**Crystals of three elements: volume per atom, phonon-limited hole mobility at 300 K and minimum direct gap**

Calculation setup: r2SCAN, code VASP. The table gives volume per atom, phonon-limited hole mobility at 300 K and minimum direct gap for 6 crystals of three elements. The mobility also draws on other calculations: HSE06 bands from VASP, and GGA electron–phonon couplings from Quantum ESPRESSO.

| crystal | structure | volume per atom (Å³) | hole mobility at 300 K (cm²/(V s)) | minimum direct gap (eV) |
|---|---|---|---|---|
| MgCdSe2 | P-4m2 | 27.5 | 27.74 | 2.041 |
| Ca2TeS | R-3m | 27.6 | 62.41 | 2.658 |
| Sc3InN4 | Cmmm | 11.8 | 90.51 | 1.169 |
| Al4AsP3 | Amm2 | 21.1 | 165.39 | 1.781 |
| AlGa2P3 | I-4m2 | 20.3 | 180.87 | 2.086 |
| B2TeC | I-42d | 11.5 | 606.78 | 0.547 |

Sorting by volume per atom roughly sorts by minimum direct gap as well, with a larger volume per atom usually meaning a larger minimum direct gap. MgCdSe2 goes against this: its volume per atom is larger than that of AlGa2P3 (27.5 Å³ against 20.3 Å³), yet its minimum direct gap is smaller (2.041 eV against 2.086 eV). The volume per atom of Ca2TeS is the largest in the set (27.6 Å³), and that of B2TeC is the smallest (11.5 Å³).